Each row is one of 18 crystals that contain aluminium. The columns give the volume per atom and shear modulus. These were calculated in UPET 0.3.1 with PET-OMat-S.

| crystal | volume per atom (Å³) | shear modulus (GPa) |
|---|---|---|
| Al4Sb3As (Pm-3m) | 22.63 | 10.52 |
| AlB4PN4 (R3m) | 7.96 | 165.51 |
| YAl4 (Imma) | 19.08 | 46.81 |
| Al3CoNiRu (P3m1) | 12.41 | 87.64 |
| Ti2Al6CuPt3 (Cmmm) | 14.91 | 51.88 |
| Ti2TaNbAl12 (Pmmm) | 15.91 | 86.39 |
| Al3Ga2Ni5 (P4/mmm) | 12.14 | 60.54 |
| Al2GaAsN2 (I-4m2) | 14.45 | 53.76 |
| Al4AsP3 (P-43m) | 21.50 | 44.98 |
| AlSb5P6 (Pm) | 23.18 | 19.30 |
| Al2NiRh (Heusler) | 12.90 | 38.49 |
| AlNi (P4/mmm) | 12.02 | 73.41 |
| Ta2Al3 (P4/m) | 16.48 | 77.92 |
| VAlC2 (P6_3mc) | 11.82 | 60.90 |
| AlIrWMo (Pmmm) | 15.08 | 95.28 |
| Zn2Al2Pd5Pt7 (I-42m) | 15.01 | 51.94 |
| Al4GaIn3 (Pm) | 21.18 | 8.20 |
| Al4SbAs2P (Cmmm) | 19.27 | 32.14 |

Crystals with a higher shear modulus mostly have a smaller volume per atom. Compare Ta2Al3 and Al2NiRh. Ta2Al3 has a higher shear modulus, 77.92 GPa against 38.49 GPa. Yet its volume per atom is larger, 16.48 Å³ against 12.90 Å³. The largest value of the volume per atom is 23.18 Å³, for AlSb5P6. The smallest is 7.96 Å³, for AlB4PN4.